## Results for crystals of three elements: minimum direct gaps

Below are calculated values for 14 crystals of three elements. The table gives the minimum direct gaps, computed with HSE06@PBE in GPAW. All structures come from an earlier relaxation with PBE. Unlike the other columns, the mean atomic mass was not calculated. It is taken from the formula.

| crystal | minimum direct gap (eV) | mean atomic mass (u) |
|---|---|---|
| Ag3IBr2 (P-3m1) | 1.8 | 101.7 |
| YNbO4 (P2_1) | 5.1 | 41.0 |
| LiIO3 (P6_3) | 5.1 | 36.4 |
| Ga2TeS2 (I4_1md) | 2.9 | 66.2 |
| Ge3SnO8 (C2/m) | 2.6 | 38.7 |
| LiGaF4 (R-3m) | 6.8 | 25.4 |
| GaInO3 (R-3c) | 2.7 | 46.5 |
| HfGe2N4 (Pm) | 2.5 | 54.3 |
| Cd3TeSe2 (Imm2) | 1.1 | 103.8 |
| Al2SbP (Cm) | 1.6 | 51.7 |
| CsNaF2 (P4/mmm) | 6.1 | 48.5 |
| Li2Si2O5 (Ccc2) | 7.1 | 16.7 |
| K3BrCl2 (P-6m2) | 5.4 | 44.7 |
| Ca3PbF8 (P4/mmm) | 6.1 | 40.0 |

In general, a higher mean atomic mass goes with a smaller minimum direct gap. CsNaF2 and Ge3SnO8 go against this. CsNaF2 has a higher mean atomic mass (48.5 u against 38.7 u), yet its minimum direct gap is larger (6.1 eV against 2.6 eV). The minimum direct gap is largest for Li2Si2O5 (7.1 eV) and smallest for Cd3TeSe2 (1.1 eV).